Here are the density, lattice parameter a and band gap I calculated for 11 crystals of space group P-43m that contain selenium, using LDA as implemented in CP2K. I included the mean atomic mass, though it comes from the formula alone and not from the calculations.

```
crystal   density (g/cm³)   a (Å)  mean atomic mass (u)  band gap (eV)
Zr3TiSe8             5.94  6.4369                    79           0.18
Hg4Te3Se             8.09  6.3787                   158           0.00
Hg3PbSe4             7.73  6.2295                   141           0.25
Hg4TeSe3             8.20  6.1828                   146           0.00
CdHg3Se4             7.64  6.0725                   129           0.00
Hg4Se3S              8.15  6.0198                   134           0.00
MgCd3Se4             5.18  6.0104                    85           0.84
Mg3CdSe4             3.95  5.9488                    63           1.78
ZnCd3Se4             5.74  5.9240                    90           0.54
Cu3AsSe4             5.82  5.4950                    73           0.00
Zn4SeS3              4.66  5.3787                    55           1.76
```

The band gap and the density broadly run against each other here, so that a larger band gap usually comes with a lower density. An example that does not follow the pattern is Hg3PbSe4, whose band gap of 0.25 eV exceeds the 0.00 eV of Cu3AsSe4, while the density of Hg3PbSe4 (7.73 g/cm³) is higher than that of Cu3AsSe4 (5.82 g/cm³). The 5 crystals that contain mercury have a mean band gap of 0.05 eV, while the others average 0.85 eV.